**Results for crystals of space group I-42m: lattice parameter a and static permittivity**

Calculated values of lattice parameter a and static permittivity are given below for 8 crystals of space group I-42m. All calculations were performed with r2SCAN+D3(BJ) in the unnamed code.

```
crystal     a (Å)  static relative permittivity
Ca2AlAgS4    5.98                             7
Zn2AlAgSe4   5.78                             9
Sc2CuAgS4    5.74                            10
Mg2AlAgS4    5.69                             7
Zn2AlAgS4    5.51                             8
MgCu2SiS4    5.37                             8
Zn2AlCuS4    5.31                             8
Al2CuAgS4    5.28                             8
```

Ca2AlAgS4 shows the largest lattice parameter a of the table and Al2CuAgS4 the smallest. Across the table, the lattice parameter a shows no clear dependence on the static permittivity. The 4 crystals that contain copper have a mean lattice parameter a of 5.42 Å, against 5.74 Å for the remaining crystals.